### Mean nearest-neighbour distance and surface energy calculated for films that contain nitrogen

I calculated the mean nearest-neighbour distance and surface energy of 10 films that contain nitrogen with PBEsol, using SIESTA, and collected the results in the following table.

| crystal | crystal structure | film | mean nearest-neighbour distance (Å) | surface energy (J/m²) |
|---|---|---|---|---|
| InN(10-10) | wurtzite | 12.4 Å | 2.1269 | 1.357 |
| AlInSbN(11-20) | P3m1 | 7.8 Å | 2.1222 | 0.289 |
| TaSeN(010) | P2_1/c | 8.6 Å | 2.1770 | 0.908 |
| Nb3CN2(010) | Amm2 | 13.7 Å | 2.0663 | 3.492 |
| Ti2InN3(10-10) | P-3m1 | 10.6 Å | 1.9923 | 1.692 |
| Ca2N(11-20) | R-3m | 7.1 Å | 2.2226 | 1.026 |
| TiVCN(110) | P4/mmm | 8.3 Å | 2.0027 | 1.653 |
| ZrTiN2(110) | P4/mmm | 4.5 Å | 2.1178 | 1.647 |
| HfWN2(11-20) | P-6m2 | 7.3 Å | 2.0753 | 1.214 |
| MgGaN(100) | P4/nmm | 6.3 Å | 1.9325 | 1.519 |

The surface energy ranged from 0.289 J/m² for AlInSbN(11-20) to 3.492 J/m² for Nb3CN2(010). I found that a higher surface energy usually went together with a smaller mean nearest-neighbour distance. Nb3CN2(010) and MgGaN(100) went against this. With 3.492 J/m², Nb3CN2(010) had a higher surface energy than MgGaN(100), which had 1.519 J/m². Even so, the mean nearest-neighbour distance of Nb3CN2(010), 2.0663 Å, was larger than that of MgGaN(100), 1.9325 Å.